### Density, minimum direct gap and volume per atom computed for a set of crystals that contain molybdenum

For 13 crystals that contain molybdenum, the density, minimum direct gap and volume per atom were calculated with vdW-DF-C09 in SIESTA 5.4.2 and are given in the table. The mean atomic mass column is derived from the formula, not from the calculations.

```
crystal	density (g/cm³)	minimum direct gap (eV)	mean atomic mass (u)	volume per atom (Å³)
MoTeSe (Pm)	7.29	0.831	100.8	23.0
Mo2TeSe2S (P3m1)	6.79	0.731	84.9	20.8
WMoSe4 (P-6m2)	8.16	1.329	99.3	20.2
WMoTeS3 (P2_1/m)	7.15	1.115	83.9	19.5
WMo3S8 (Pmm2)	5.81	1.402	60.7	17.3
Ba2CaMoO6 (I4/m)	5.76	2.120	50.7	14.6
La2MoO6 (P-31m)	5.98	1.607	52.2	14.5
MoSnO5 (P2_1/m)	5.67	2.322	42.1	12.3
MoO3 (Pnma)	4.85	2.420	36.0	12.3
MoO3 (P2_1/m)	4.92	2.437	36.0	12.1
ZnMoO4 (C2/c)	5.37	2.507	37.6	11.6
WMoO4 (P-6m2)	8.43	1.295	57.3	11.3
CdMoSiO6 (P312)	5.49	2.032	36.9	11.2
```

MoTeSe has the largest volume per atom in the set, 23.0 Å³, while CdMoSiO6 has the smallest volume per atom, 11.2 Å³. In general, the volume per atom is larger where the mean atomic mass is higher. An exception appears when WMoO4 is compared with MoO3 (Pnma). With a mean atomic mass of 57.3 u against 36.0 u, WMoO4 has the higher mean atomic mass, while its volume per atom (11.3 Å³) is smaller than that of MoO3 (Pnma) (12.3 Å³).